The maximum zone-centre phonon frequency without LO shift, density and mean nearest-neighbour distance reported here for 13 crystals of two elements are calculated values. They were obtained with SIESTA 5.4.2, using BLYP. The mean atomic mass depends only on the chemical formula and is therefore not a result of the calculations.

\begin{tabular}{lrrrrr}
\hline
crystal & structure & mean atomic mass (u) & max. phonon at Γ, no LO shift (cm⁻¹) & density (g/cm³) & mean nearest-neighbour distance (Å) \\
\hline
ZrO2 & P4\_2/nmc & 41.07 & 610.94 & 5.66 & 2.0970 \\
ZnO & P4\_2/mnm & 40.69 & 571.72 & 5.13 & 1.9825 \\
V3Si & Pm-3n & 45.23 & 310.80 & 5.53 & 2.4568 \\
Hf2Rh & I4/mcm & 153.30 & 202.15 & 12.53 & 2.8114 \\
SnO2 & P4\_2/nmc & 50.24 & 642.86 & 6.61 & 2.1028 \\
NbW & Cmmm & 138.37 & 208.69 & 13.05 & 2.8337 \\
AlN & zinc blende & 20.49 & 616.57 & 3.10 & 1.9249 \\
Nb2O5 & C2/m & 37.97 & 790.36 & 4.27 & 1.8863 \\
WO3 & ReO3 type & 57.96 & 563.45 & 6.66 & 1.9336 \\
Li3Ag & Fm-3m & 32.17 & 364.15 & 3.16 & 2.8013 \\
TiO2 & P4\_2/nmc & 26.62 & 616.65 & 4.16 & 1.9054 \\
HfO2 & P4\_2/nmc & 70.16 & 645.02 & 9.89 & 2.0766 \\
CdO & P4\_2/mnm & 64.20 & 480.56 & 5.89 & 2.2112 \\
\hline
\end{tabular}

The maximum zone-centre phonon frequencies without LO shift and mean nearest-neighbour distances in the table are broadly anticorrelated: crystals with a higher maximum zone-centre phonon frequency without LO shift mostly show a smaller mean nearest-neighbour distance. This trend is not followed by SnO2 and WO3. For SnO2, the maximum zone-centre phonon frequency without LO shift is 642.86 cm⁻¹ and the mean nearest-neighbour distance is 2.1028 Å, while for WO3 they are 563.45 cm⁻¹ and 1.9336 Å. Thus the maximum zone-centre phonon frequency without LO shift of SnO2 is higher, but its mean nearest-neighbour distance is larger. The maximum zone-centre phonon frequency without LO shift is highest for Nb2O5 (790.36 cm⁻¹) and lowest for Hf2Rh (202.15 cm⁻¹). When the crystals are divided according to whether they contain oxygen, the mean maximum zone-centre phonon frequency without LO shift is 615.20 cm⁻¹ for the 8 that do and 340.47 cm⁻¹ for those that do not. No steady trend in the maximum zone-centre phonon frequency without LO shift is found in the series TiO2 616.65 cm⁻¹, ZrO2 610.94 cm⁻¹, HfO2 645.02 cm⁻¹, although a single element is simply replaced by successively heavier members of its group. Volumes calculated with BLYP are generally slightly larger than measured ones, so that the densities are slightly underestimated.